The table lists 9 films with (100) faces that contain gold together with their mean nearest-neighbour distance and surface energy. All values were calculated with PET-MAD-S 1.6 in UPET.

| crystal | crystal structure | film | mean nearest-neighbour distance (Å) | surface energy (J/m²) |
|---|---|---|---|---|
| Nb8Au(100) | I4/mmm | 14.5 Å | 2.766 | 2.845 |
| CuAu2Pt3(100) | C2/m | 8.6 Å | 2.654 | 1.671 |
| LuZrAu4(100) | C2/m | 4.4 Å | 2.896 | 1.397 |
| Al2CuAu(100) | P2_1/m | 12.4 Å | 2.509 | 1.248 |
| AgAu3(100) | I4/mmm | 8.1 Å | 2.868 | 1.036 |
| CuAgAu2Sn2(100) | Immm | 6.1 Å | 2.689 | 0.797 |
| Li2Au5(100) | C2/m | 9.4 Å | 2.700 | 0.704 |
| Na2Au3(100) | Immm | 9.5 Å | 2.818 | 0.657 |
| Au9HgSn2(100) | C2 | 8.8 Å | 2.745 | 0.544 |

Knowing the surface energy of a crystal here tells us little about its mean nearest-neighbour distance. The two are not clearly related. For the surface energy, the two ends of the range are Nb8Au(100) and Au9HgSn2(100). Nb8Au(100) sits at the top with 2.845 J/m², and Au9HgSn2(100) sits at the bottom with 0.544 J/m².